Results for mean nearest-neighbour distance, band gap and surface energy of films that contain arsenic

In the table that follows, 9 films that contain arsenic are listed together with their mean nearest-neighbour distance, band gap and surface energy, as calculated with r2SCAN+D3(BJ) in the unnamed code.

```
crystal	crystal structure	film	mean nearest-neighbour distance (Å)	band gap (eV)	surface energy (J/m²)
AlGaInAs3(010)	Imm2	4.2 Å	2.428	1.7	0.69
Al2GaAsP2(010)	Imm2	5.9 Å	2.357	0.7	1.14
BaCu2As2(100)	I4/mmm	6.3 Å	2.545	0.0	1.07
In5AsP3N(010)	Imm2	6.1 Å	2.428	0.3	0.90
Al2InAsN2(11-20)	P3m1	3.5 Å	1.934	2.1	0.72
GaInAsP(11-20)	R3m	10.4 Å	2.408	1.2	0.85
Nb2As3P(010)	Cm	6.7 Å	2.505	0.0	2.02
GaIn2AsP2(010)	Cc	6.2 Å	2.413	0.8	0.86
Zn2GeSnAs4(100)	I-4	11.5 Å	2.439	0.6	1.05
```

The band gap tends to be smaller where the mean nearest-neighbour distance is larger. Comparison of AlGaInAs3(010) with Al2GaAsP2(010) shows a departure from this pattern. The mean nearest-neighbour distance of AlGaInAs3(010) is larger (2.428 Å compared with 2.357 Å), whereas its band gap is larger (1.7 eV compared with 0.7 eV). At one end of the range lies BaCu2As2(100), with a mean nearest-neighbour distance of 2.545 Å, and at the other end lies Al2InAsN2(11-20), with a mean nearest-neighbour distance of 1.934 Å. A nearly equal mean nearest-neighbour distance is found for In5AsP3N(010) (2.428 Å) and GaInAsP(11-20) (2.408 Å), whereas the band gap is 0.3 eV for the former and 1.2 eV for the latter.